Computed maximum shift of a host atom and density of states near the Fermi level of selected point defects in crystals that contain oxygen

This brief collects calculated values of maximum shift of a host atom and density of states near the Fermi level for 8 point defects in crystals that contain oxygen. All calculations were done with r2SCAN in VASP.

```
crystal,crystal structure,defect,max. shift of a host atom (Å),DOS within 0.4 eV of the Fermi level (states/eV per atom)
RhO2,P4_2/mnm,"Rh vacancy, cell of 23 atoms",0.111,0.66
Hf9Re4O3,P6_3/mmc,"Re interstitial, cell of 33 atoms",0.103,0.57
OsO2,rutile,"Os vacancy, cell of 23 atoms",0.297,0.56
MgTi2O4,spinel,"Ti vacancy, cell of 27 atoms",0.230,0.47
BaMoO3,cubic perovskite,"Mo vacancy, cell of 34 atoms",0.215,0.35
NbO,Pm-3m,"H interstitial, cell of 25 atoms",0.004,0.34
TiIrO4,P-42_1m,"O vacancy (next to 1 Ir and 2 Ti), cell of 23 atoms",0.343,0.31
Na2TaZnO4,P-6m2,"Na-on-Zn antisite, cell of 32 atoms",0.171,0.10
```

Of all entries, the H interstitial in NbO shows the smallest maximum shift of a host atom, 0.004 Å, while the O vacancy in TiIrO4 shows the largest, 0.343 Å. There is no clear connection between the maximum shift of a host atom and the density of states near the Fermi level of these crystals.